Surface energy and band gap for a set of films that contain cadmium

The table below lists the surface energy and band gap of 19 films that contain cadmium, as calculated with PBEsol in Quantum ESPRESSO.

| crystal | crystal structure | film | surface energy (J/m²) | band gap (eV) |
|---|---|---|---|---|
| MgCd3O4(010) | Amm2 | 4.3 Å | 2.126 | 0.00 |
| MgSc2V2Cd(100) | Cmmm | 3.8 Å | 1.263 | 0.00 |
| ZnCdNiSn(11-20) | P3m1 | 4.2 Å | 0.953 | 0.00 |
| CdAg3(100) | Pnnm | 5.0 Å | 0.929 | 0.00 |
| ZnCdO2(010) | Cm | 8.5 Å | 0.862 | 0.78 |
| CdO(11-20) | wurtzite | 7.2 Å | 0.835 | 0.70 |
| CdAu(11-20) | WC type | 10.6 Å | 0.823 | 0.00 |
| LiCdAg2(110) | P4/mmm | 9.1 Å | 0.774 | 0.00 |
| CaCd(110) | CsCl type | 10.7 Å | 0.713 | 0.00 |
| ZnCdNF(11-20) | P3m1 | 10.2 Å | 0.647 | 0.00 |
| Mg2ZnCdO4(110) | P4mm | 8.8 Å | 0.641 | 1.22 |
| Cd3SeS2(010) | Imm2 | 12.6 Å | 0.425 | 1.21 |
| Zn4CdSe5(100) | I-4m2 | 8.1 Å | 0.382 | 1.64 |
| Mg2Cd3Te5(11-20) | R3m | 6.9 Å | 0.329 | 1.81 |
| CdSe(10-10) | wurtzite | 11.2 Å | 0.301 | 1.11 |
| Zn4CdTe5(11-20) | R3m | 8.7 Å | 0.295 | 1.71 |
| Cd3Te2Se(100) | I-4m2 | 9.0 Å | 0.275 | 1.27 |
| Zn2CdHg3Te6(010) | Cm | 6.7 Å | 0.203 | 1.59 |
| HgCdTe2(11-20) | P3m1 | 11.5 Å | 0.190 | 0.92 |

- MgCd3O4(010) stands at the upper end of the range, with a surface energy of 2.126 J/m², and HgCdTe2(11-20) at the lower end, with 0.190 J/m².
- In general, the surface energy decreases as the band gap increases, although the correspondence is not strict.
- Zn4CdSe5(100) departs from this trend. Its band gap is larger than that of HgCdTe2(11-20) (1.64 eV against 0.92 eV), yet its surface energy is higher (0.382 J/m² against 0.190 J/m²).
- A mean surface energy of 0.258 J/m² is found for the 5 crystals that contain tellurium, as against 0.834 J/m² for the rest of the table.